Table of band gap, ionisation energy and electron affinity for films with (110) faces

Using CP2K with optB88-vdW, we computed band gap, ionisation energy and electron affinity for 9 films with (110) faces. The values follow. Structures were relaxed beforehand with PBE.

| crystal | crystal structure | film | band gap (eV) | ionisation energy (eV) | electron affinity (eV) |
|---|---|---|---|---|---|
| In2Ge2O7(110) | C2/m | 10.6 Å | 1.453 | 7.7 | 6.3 |
| SiC(110) | zinc blende | 10.9 Å, H-capped | 2.079 | 5.3 | 3.3 |
| NaS2(110) | I-42d | 6.9 Å | 1.929 | 5.3 | 3.4 |
| GaAs(110) | zinc blende | 16.3 Å | 0.560 | 5.0 | 4.5 |
| GeSn(110) | zinc blende | 6.6 Å, H-capped | 0.862 | 4.9 | 4.0 |
| Li3Sb(110) | Fm-3m | 18.5 Å | 1.022 | 4.1 | 3.1 |
| ScN(110) | rock salt | 9.6 Å | 0.544 | 3.7 | 3.2 |
| K3GaP2(110) | C2/c | 7.3 Å | 0.992 | 3.6 | 2.6 |
| BaSrO2(110) | P4/mmm | 13.6 Å | 1.919 | 3.4 | 1.5 |

The electron affinity spans from 1.5 eV for BaSrO2(110) to 6.3 eV for In2Ge2O7(110). A larger electron affinity mostly goes with a higher ionisation energy. Compared with SiC(110), GeSn(110) has a larger electron affinity (4.0 eV, 3.3 eV) and still a lower ionisation energy (4.9 eV, 5.3 eV).